# Calculated volume per atom and shear modulus of crystals that contain strontium

The table lists volume per atom and shear modulus for 11 crystals that contain strontium, calculated with PET-OMat-S in UPET. Mean atomic mass is given for reference and is fixed by the formula of each crystal.

```json
[
  {"crystal": "SrY2Si2 (P4mm)", "volume per atom (Å³)": 36.743, "mean atomic mass (u)": 64.3, "shear modulus (GPa)": 7},
  {"crystal": "Sr4NbSbS8 (C2/m)", "volume per atom (Å³)": 26.633, "mean atomic mass (u)": 58.7, "shear modulus (GPa)": 19},
  {"crystal": "Sr2ZnOsO6 (P4/mmm)", "volume per atom (Å³)": 13.056, "mean atomic mass (u)": 52.7, "shear modulus (GPa)": 51},
  {"crystal": "Sr2FeOsO6 (P4/mmm)", "volume per atom (Å³)": 12.609, "mean atomic mass (u)": 51.7, "shear modulus (GPa)": 73},
  {"crystal": "SrCaZn4P4 (C2/m)", "volume per atom (Å³)": 20.201, "mean atomic mass (u)": 51.3, "shear modulus (GPa)": 41},
  {"crystal": "SrSnO3 (cubic perovskite)", "volume per atom (Å³)": 13.908, "mean atomic mass (u)": 50.9, "shear modulus (GPa)": 87},
  {"crystal": "Sr2HfMnO6 (I4/m)", "volume per atom (Å³)": 12.600, "mean atomic mass (u)": 50.5, "shear modulus (GPa)": 78},
  {"crystal": "SrSi2 (P4_132)", "volume per atom (Å³)": 23.526, "mean atomic mass (u)": 47.9, "shear modulus (GPa)": 30},
  {"crystal": "SrY2CoO5 (Immm)", "volume per atom (Å³)": 13.594, "mean atomic mass (u)": 44.9, "shear modulus (GPa)": 54},
  {"crystal": "SrMnFeSbO6 (R3)", "volume per atom (Å³)": 12.171, "mean atomic mass (u)": 41.6, "shear modulus (GPa)": 63},
  {"crystal": "Sr2MnCoO6 (P4/mmm)", "volume per atom (Å³)": 11.630, "mean atomic mass (u)": 38.5, "shear modulus (GPa)": 70}
]
```

Crystals with a larger volume per atom tend to have a lower shear modulus. SrSnO3 and SrMnFeSbO6 do not follow this tendency. SrSnO3 has the larger volume per atom (13.908 Å³ against 12.171 Å³), but its shear modulus is higher (87 GPa against 63 GPa). SrSnO3 has the highest shear modulus, at 87 GPa. SrY2Si2 has the lowest, at 7 GPa. Averaged over the 7 entries that contain oxygen, the shear modulus is 68 GPa, compared with 24 GPa for the rest.